**Crystals that contain zinc: calculated longitudinal speed of sound, formation energy and shear modulus**

The table below gives longitudinal speed of sound, formation energy and shear modulus for 18 crystals that contain zinc. All values were obtained from PET-MAD-S 1.6 calculations carried out in UPET.

| crystal | structure | longitudinal speed of sound (km/s) | formation energy (eV/atom) | shear modulus (GPa) |
|---|---|---|---|---|
| ZnGaAgSe3 | Cm | 3.9 | -0.63 | 20.5 |
| ZnCdSn2Sb4 | I-4 | 3.5 | -0.10 | 20.7 |
| ZnTe | P6_422 | 3.9 | -0.43 | 30.5 |
| Mg2ZnCdS4 | I-42m | 5.3 | -1.30 | 22.3 |
| MgZn3Sb2S | P4/mmm | 4.0 | -0.06 | 20.8 |
| Zn8Te5Se2S | Pm | 4.0 | -0.68 | 25.7 |
| Zn3HgTeSe3 | Cm | 3.6 | -0.63 | 21.5 |
| Mg3Zn3Se5S | Cm | 4.6 | -1.17 | 22.2 |
| ZnCdHgTe3 | P1 | 3.1 | -0.46 | 16.4 |
| HfZnCdPd | Pmmm | 3.9 | -0.28 | 37.0 |
| ZnCd2HgTe2Se2 | Pm | 3.3 | -0.57 | 15.9 |
| ZnPdP4 | Pc | 5.9 | -0.26 | 52.5 |
| ZnCu2SiS4 | I-4 | 5.5 | -0.71 | 32.9 |
| ZnAl3Ga4 | Cm | 5.0 | 0.04 | 36.5 |
| Zn2Cd4Te5Se | Pmm2 | 3.4 | -0.61 | 17.1 |
| MgZn2C3N6 | C2/m | 6.8 | -0.38 | 39.7 |
| Mg2Zn2HF7 | Cm | 6.1 | -2.86 | 42.8 |
| ZnCdCu4Sn2S8 | C2 | 4.7 | -0.57 | 25.6 |

The highest formation energy in the table belongs to ZnAl3Ga4 (0.04 eV/atom), and the lowest to Mg2Zn2HF7 (-2.86 eV/atom). Within this table, the formation energy and the longitudinal speed of sound show no clear relation. Taking only the 5 crystals that contain magnesium, the mean formation energy comes to -1.15 eV/atom. Over all other entries it is -0.45 eV/atom.